For 7 crystals of two elements, the Poisson's ratio and minimum direct gap were computed at the optB88-vdW level with CP2K 2026.2. The values are given in the table.

| crystal | structure | Poisson's ratio | minimum direct gap (eV) |
|---|---|---|---|
| ZrSe2 | CdI2 type | 0.23 | 1.10 |
| WS2 | R3m | 0.23 | 1.81 |
| SiSn | R-3m | 0.27 | 0.39 |
| Si11Ge | Pmm2 | 0.20 | 0.88 |
| AuI | P4_2/ncm | 0.31 | 1.32 |
| SnO | Pmn2_1 | 0.26 | 2.35 |
| SiGe | Cm | 0.19 | 1.12 |

No clear relation between the Poisson's ratio and the minimum direct gap was found in this table. The calculations placed SnO at the top of the range in minimum direct gap, with 2.35 eV, and SiSn at the bottom, with 0.39 eV.